# Crystals that contain tellurium and their calculated volume per atom and density

We computed the volume per atom and density of 10 crystals that contain tellurium with AM05 in VASP 6.6.1. The values are listed below. Unlike the other columns, the mean atomic mass does not come from the calculations but simply from the formula.

```
crystal,structure,volume per atom (Å³),mean atomic mass (u),density (g/cm³)
Li6WSiTe8,P-42m,36.6,80,3.62
HgCdTe2,P-4m2,34.9,142,6.76
SnBi2Te4,I-4m2,34.5,150,7.20
Ga2Te5,I4/m,31.3,111,5.90
GeBiAsTe4,I-4m2,29.7,124,6.93
ZnTe,P6_3mc,28.2,96,5.68
GeTe,R3m,26.4,100,6.31
NbTe2,Pa-3,26.1,116,7.39
TaTe2,Pa-3,25.9,145,9.30
FeTe,rock salt,18.8,92,8.11
```

Looking down the table, one sees that the volume per atom mostly runs opposite to the density: crystals with a higher density usually have a smaller volume per atom. HgCdTe2 is an exception to this trend: its density is higher than that of ZnTe (6.76 g/cm³ against 5.68 g/cm³), yet its volume per atom is larger (34.9 Å³ against 28.2 Å³). Its larger volume per atom would make HgCdTe2 less dense, but its mean atomic mass of 142 u, against 96 u for ZnTe, more than makes up for this. Density is mean atomic mass divided by volume per atom, which explains the result completely. The tendency is broken again by SnBi2Te4 and GeTe. For SnBi2Te4 we find a higher density than for GeTe, namely 7.20 g/cm³ against 6.31 g/cm³, and yet a volume per atom of 34.5 Å³, which is larger than the 26.4 Å³ found for GeTe. SnBi2Te4 is denser than GeTe despite its larger volume per atom. The reason is the mean atomic mass, 150 u compared with 100 u, and because density is this mass divided by the volume per atom, nothing else is needed to explain it. Among the crystals in the table, Li6WSiTe8 has the largest volume per atom (36.6 Å³) and FeTe has the smallest volume per atom (18.8 Å³).